**Minimum direct gaps of crystals of space group P1**

With GLLB-SC in GPAW 26.7.0, the minimum direct gaps were calculated for 10 crystals of space group P1. The table collects the results. For the crystal structures, a prior relaxation with r2SCAN was used. Unlike the other columns, the mean atomic mass was not calculated but taken from the formula.

```
crystal	mean atomic mass (u)	minimum direct gap (eV)
CdHg5Te6	156.75	1.238
Ga2TeSe2	85.00	2.095
ZnCu2SnSeS3	60.79	1.001
Zr3HfO8	48.35	7.242
Si5Ge7P16	40.87	0.771
SiGeSnO6	35.05	6.065
GeO2	34.88	6.880
ScInSiGeO7	33.86	6.160
Si11GeN16	21.63	6.914
SiO2	20.03	10.421
```

A higher mean atomic mass usually comes with a smaller minimum direct gap in this table, with some exceptions. Not every pair follows this. Ga2TeSe2 has a higher mean atomic mass than Si5Ge7P16, 85.00 u against 40.87 u, yet its minimum direct gap is larger: 2.095 eV against 0.771 eV. The 5 crystals that contain oxygen have a mean minimum direct gap of 7.354 eV. For the others, the mean is 2.404 eV.